Below, 12 crystals that contain scandium are compared by their Debye temperature and band gap, each calculated with RPBE as implemented in SIESTA.

```
crystal,structure,elastic Debye temperature (K),band gap (eV)
Sc3GaC,Pm-3m,569.7,0.000
Y2ScInN4,P2/m,558.2,0.856
ScCd,CsCl type,284.6,0.000
Sc3AlO6,R3,696.0,4.296
Lu2Mg9Sc,P-3m1,241.6,0.000
ScAg,CsCl type,289.8,0.000
Sc3InN4,P4/mmm,689.5,0.416
ScAlO3,R3c,765.4,4.638
ScInO3,R32,486.5,2.598
LaSc3O6,R3,529.8,4.191
ScPt,CsCl type,262.3,0.000
Y2ScAlN4,P2/m,646.1,0.369
```

Of the crystals in the table, 4 contain oxygen. Their mean band gap is 3.931 eV, against 0.205 eV for the others. Broadly, crystals with a larger band gap also tend to have a higher Debye temperature. Not every crystal follows this pattern. Compare ScInO3 and Sc3GaC, whose band gap values are 2.598 eV and 0.000 eV, respectively. Although the band gap of ScInO3 is larger, its Debye temperature (486.5 K) is lower than that of Sc3GaC (569.7 K).

The band gaps here come from RPBE, which usually gives smaller values than are measured.